### Crystals of space group P-4m2 that contain nitrogen: volume per atom and density

MACE was used with MACE-MPA-0 to calculate volume per atom and density. The calculations cover 16 crystals of space group P-4m2 that contain nitrogen. The table below gives the results. The chemical formula alone gives the mean atomic mass. It is listed for reference, not as a calculated result.

| crystal | volume per atom (Å³) | density (g/cm³) | mean atomic mass (u) |
|---|---|---|---|
| AlB3N4 | 7.01 | 3.416 | 14 |
| GaAl3N4 | 10.92 | 3.930 | 26 |
| VAlN2 | 11.02 | 3.990 | 26 |
| Mn3SnN | 12.48 | 7.921 | 60 |
| ScAlN2 | 12.51 | 3.316 | 25 |
| ScGaN2 | 13.15 | 4.505 | 36 |
| GaInN2 | 13.75 | 6.419 | 53 |
| GaIn3N4 | 14.94 | 6.531 | 59 |
| In3BP2N2 | 17.05 | 5.421 | 56 |
| Zn2NCl | 17.95 | 4.167 | 45 |
| RbScZnN2 | 19.53 | 3.807 | 45 |
| CsZrCuN2 | 20.37 | 5.148 | 63 |
| In2PN | 20.46 | 5.573 | 69 |
| GaIn3As2N2 | 20.53 | 5.985 | 74 |
| In2AsN | 21.83 | 6.059 | 80 |
| CsZrAuN2 | 22.34 | 6.677 | 90 |

As a rule, the mean atomic mass is higher in crystals whose volume per atom is larger. Zn2NCl and Mn3SnN are an example of an exception. Although the volume per atom of Zn2NCl is larger, at 17.95 Å³ against 12.48 Å³, its mean atomic mass is lower, at 45 u against 60 u.